We report the shear modulus and band gap of 7 crystals that contain indium. Every value results from a calculation with LDA in CP2K 2026.2.

```
crystal            shear modulus (GPa)  band gap (eV)
Al4GaInP6 (P3m1)                  46.9          1.018
Ga2InAs2P (I-4m2)                 40.2          0.324
AlIn2As3 (P3m1)                   32.0          0.180
CuInS2 (I-42d)                    28.5          0.000
In3SbP2 (P3m1)                    27.3          0.000
AlIn2Sb3 (P3m1)                   25.5          0.218
AlIn2Bi3 (P3m1)                   19.4          0.000
```

Of all entries, Al4GaInP6 shows the highest shear modulus, at 46.9 GPa, while AlIn2Bi3 shows the lowest shear modulus, at 19.4 GPa. A higher shear modulus mostly goes with a larger band gap in this set. Compared with AlIn2Sb3, CuInS2 has a higher shear modulus (28.5 GPa against 25.5 GPa), yet a smaller band gap (0.000 eV against 0.218 eV), contrary to the trend. The series AlIn2As3 32.0 GPa, AlIn2Sb3 25.5 GPa, AlIn2Bi3 19.4 GPa differs in one element only, taken down a group, and shows a shear modulus that falls throughout.